**A comparison of density and Fermi velocity for crystals of two elements**

The table below lists the density and Fermi velocity of 11 crystals of two elements, all of which were calculated with PBE+D3(BJ) in VASP.

```
crystal    structure  density (g/cm³)  mean Fermi velocity (×10⁵ m/s)
Ba2P            R-3m             3.55                            3.06
GaSe     zinc blende             4.35                            4.11
LaZn       CsCl type             6.69                            4.32
CuO        rock salt             7.10                            4.61
CdTe       NiAs type             7.20                            4.81
TaTe2      CdI2 type             9.44                            5.46
BaZn       CsCl type             5.18                            6.24
PtTe       NiAs type            12.47                            6.42
BiI        CsCl type             8.86                            8.05
LuS        rock salt             9.14                            9.38
BiTe            R-3m             8.73                           11.91
```

The Fermi velocity and the density appear to be linked, since a higher Fermi velocity generally comes with a higher density in this set. One exception can be seen when comparing BiTe with TaTe2. Although BiTe has the higher Fermi velocity (11.91 ×10⁵ m/s against 5.46 ×10⁵ m/s), its density of 8.73 g/cm³ is lower than that of TaTe2, which is 9.44 g/cm³.